### Table of films that contain lead with their surface energy and mean nearest-neighbour distance

Here are 16 films that contain lead with their surface energy and mean nearest-neighbour distance. The values come from PBEsol calculations run in VASP 6.6.1.

| crystal | crystal structure | film | surface energy (J/m²) | mean nearest-neighbour distance (Å) |
|---|---|---|---|---|
| Si3PbC4(11-20) | P3m1 | 8.1 Å | 1.243 | 1.85 |
| RuPbO4(100) | P-42_1m | 7.1 Å | 0.479 | 1.91 |
| PbO2(100) | rutile | 5.0 Å | 0.842 | 2.13 |
| PbClF(100) | P4/nmm | 6.1 Å | 0.379 | 2.58 |
| Pb6SeS5(10-10) | P-3m1 | 3.6 Å | 0.484 | 2.63 |
| PbSnS2(110) | P4/mmm | 11.7 Å | 0.166 | 2.63 |
| HgPbTeS(11-20) | R3m | 7.2 Å | 0.205 | 2.64 |
| RhPb(10-10) | P6/mmm | 13.1 Å | 1.057 | 2.72 |
| Pb5Te2Se2S(11-20) | R3m | 6.6 Å | 0.485 | 2.80 |
| Pb4Se3S(110) | P4/mmm | 12.1 Å | 0.230 | 2.82 |
| Pb3SeS2(001) | Immm | 19.0 Å | 0.484 | 2.86 |
| Pb5TeSe4(11-20) | R-3m | 6.5 Å | 0.562 | 2.90 |
| SnPb2TeSe2(010) | Imm2 | 9.3 Å | 0.240 | 2.94 |
| CdPb(11-20) | R-3m | 11.8 Å | 0.432 | 3.13 |
| Mg5Pb(10-10) | P-62m | 14.5 Å | 0.814 | 3.13 |
| BaPb(100) | Cmcm | 5.3 Å | 0.659 | 3.23 |

Si3PbC4(11-20) has the highest surface energy in the table (1.243 J/m²), and PbSnS2(110) has the lowest surface energy (0.166 J/m²). As far as this table goes, the surface energy doesn't follow the mean nearest-neighbour distance in any consistent way. Averaged over the 6 crystals that contain sulfur, the surface energy is 0.342 J/m², compared with 0.671 J/m² for the others.